We calculated the band gap, effective hole mass and effective electron mass of 7 crystals of space group R3m. The method was r2SCAN, and the program was VASP 6.6.1. The geometries used here come from an earlier relaxation with PBE. The mean atomic mass is not a calculated result. It follows directly from the chemical formula.

| crystal | band gap (eV) | hole mass (mₑ) | mean atomic mass (u) | electron mass (mₑ) |
|---|---|---|---|---|
| Ga4InN5 | 0.86 | 0.439 | 46.37 | 0.117 |
| Al4AsP3 | 1.67 | 0.361 | 34.47 | 0.326 |
| ZrHfPb2O6 | 3.50 | 0.897 | 78.01 | 0.366 |
| Al8P7N | 1.14 | 0.451 | 27.92 | 0.376 |
| MgTiO3 | 2.85 | 1.488 | 24.03 | 0.472 |
| Zr2Si3C5 | 0.53 | 0.239 | 32.68 | 0.520 |
| Hf2Si3C5 | 1.03 | 0.493 | 50.13 | 0.781 |

In this table, effective hole mass and band gap mostly rise together. A few crystals may depart from this. The trend does not hold for Hf2Si3C5 and Al4AsP3. Hf2Si3C5 has a larger effective hole mass than Al4AsP3 (0.493 mₑ and 0.361 mₑ). Its band gap of 1.03 eV is still smaller than the 1.67 eV of Al4AsP3.